Listed below are 10 films that contain silicon together with their surface energy and mean nearest-neighbour distance, as calculated in MACE at the MACE-MPA-0 level.

| crystal | crystal structure | film | surface energy (J/m²) | mean nearest-neighbour distance (Å) |
|---|---|---|---|---|
| FeNiSi2(010) | Pmn2_1 | 10.6 Å | 2.4 | 2.2833 |
| TiVCo2Si2(100) | Pmn2_1 | 3.6 Å | 2.3 | 2.3277 |
| WMo2Si6(001) | C222 | 13.2 Å | 2.0 | 2.5365 |
| Ge2SiN4(010) | P2_1/m | 6.0 Å | 1.9 | 1.7296 |
| CoPtSi2(010) | Pmc2_1 | 11.8 Å | 1.9 | 2.2765 |
| Fe2SiGe(010) | Pmn2_1 | 16.5 Å | 1.9 | 2.3407 |
| NiPdSi2(010) | P2_1/m | 6.8 Å | 1.6 | 2.3077 |
| TiSi(010) | Cmmm | 6.2 Å | 1.2 | 2.6105 |
| CaSi2(11-20) | R-3m | 3.9 Å | 0.8 | 2.5290 |
| SiPbC2(11-20) | P3m1 | 8.5 Å | 0.6 | 2.0088 |

We find no clear pattern linking the surface energy to the mean nearest-neighbour distance in this set.